Listed below are 8 crystals of space group P4mm together with their density of states near the Fermi level, formation energy and mean nearest-neighbour distance, as calculated with PBEsol in VASP 6.6.1. The mean atomic mass column needs no calculation, since it is fixed by the formula of each crystal.

```json
[
  {"crystal": "TiTaCoRu", "DOS within 0.2 eV of the Fermi level (states/eV per atom)": 0.888, "formation energy (eV/atom)": -0.3929, "mean nearest-neighbour distance (Å)": 2.606, "mean atomic mass (u)": 97.20},
  {"crystal": "YNbCu2Si4", "DOS within 0.2 eV of the Fermi level (states/eV per atom)": 0.299, "formation energy (eV/atom)": -0.4805, "mean nearest-neighbour distance (Å)": 2.511, "mean atomic mass (u)": 52.66},
  {"crystal": "MnFeCo3Ni3", "DOS within 0.2 eV of the Fermi level (states/eV per atom)": 1.223, "formation energy (eV/atom)": -0.0083, "mean nearest-neighbour distance (Å)": 2.444, "mean atomic mass (u)": 57.96},
  {"crystal": "MnCdFePb", "DOS within 0.2 eV of the Fermi level (states/eV per atom)": 0.877, "formation energy (eV/atom)": 0.5073, "mean nearest-neighbour distance (Å)": 2.813, "mean atomic mass (u)": 107.60},
  {"crystal": "Mn3GaCo3Si", "DOS within 0.2 eV of the Fermi level (states/eV per atom)": 0.827, "formation energy (eV/atom)": -0.2033, "mean nearest-neighbour distance (Å)": 2.393, "mean atomic mass (u)": 54.93},
  {"crystal": "CoPd3Si2Ge2", "DOS within 0.2 eV of the Fermi level (states/eV per atom)": 0.233, "formation energy (eV/atom)": -0.4323, "mean nearest-neighbour distance (Å)": 2.460, "mean atomic mass (u)": 72.45},
  {"crystal": "TaCo3Ru3Mo", "DOS within 0.2 eV of the Fermi level (states/eV per atom)": 0.876, "formation energy (eV/atom)": -0.1072, "mean nearest-neighbour distance (Å)": 2.572, "mean atomic mass (u)": 94.61},
  {"crystal": "ReMoO6", "DOS within 0.2 eV of the Fermi level (states/eV per atom)": 0.165, "formation energy (eV/atom)": -1.8307, "mean nearest-neighbour distance (Å)": 1.838, "mean atomic mass (u)": 47.27}
]
```

In this set, no crystal exceeds MnFeCo3Ni3 in density of states near the Fermi level (1.223 states/eV per atom), and none falls below ReMoO6 (0.165 states/eV per atom). As a rule, crystals with a higher formation energy also tend to have a higher density of states near the Fermi level, though the tendency is not strict. Compare TaCo3Ru3Mo with TiTaCoRu. Although TaCo3Ru3Mo has the higher formation energy (-0.1072 eV/atom versus -0.3929 eV/atom), its density of states near the Fermi level of 0.876 states/eV per atom is lower than that of TiTaCoRu, which is 0.888 states/eV per atom. For the 3 crystals that contain manganese, the density of states near the Fermi level averages 0.976 states/eV per atom. The other crystals in the table average 0.492 states/eV per atom. Calculations of this kind do not tell us whether all of these crystals can be made, and some of them exist only on paper.